For this exercise we calculated the effective hole mass and minimum direct gap of 9 crystals that contain phosphorus with r2SCAN, using Quantum ESPRESSO 7.5, and collected the results in the table. The structures used here were not relaxed with the same method: they had been relaxed with PBEsol beforehand. Unlike the other values, the mean atomic mass needs no calculation beyond the formula.

```
crystal          mean atomic mass (u)  hole mass (mₑ)  minimum direct gap (eV)
BaPO3 (P2_1/c)                   43.3           3.026                      5.8
ScAlP2 (P3m1)                    33.5           2.118                      2.2
TaVP2O10 (Amm2)                  32.4           1.253                      2.3
Ba5P4 (Pnma)                     90.1           0.763                      1.3
Ca3PF3 (Pm-3m)                   29.7           0.513                      2.7
Sr3PCl3 (Pm-3m)                  57.2           0.446                      1.9
B4PN3 (P-43m)                    14.5           0.404                      1.9
BaNaP (P-62m)                    63.8           0.365                      1.2
CaCd2P2 (P-3m1)                  65.4           0.207                      1.3
```

The effective hole mass ranges from 0.207 mₑ for CaCd2P2 to 3.026 mₑ for BaPO3. Crystals with a larger effective hole mass mostly have a larger minimum direct gap as well, although this is a tendency rather than a strict rule.

Compare ScAlP2 with Ca3PF3. Although ScAlP2 has the larger effective hole mass of the two (2.118 mₑ against 0.513 mₑ), its minimum direct gap of 2.2 eV is smaller than the 2.7 eV of Ca3PF3. A second exception is Ba5P4 compared with Sr3PCl3: the effective hole mass of Ba5P4 is larger (0.763 mₑ against 0.446 mₑ), yet its minimum direct gap is smaller (1.3 eV against 1.9 eV).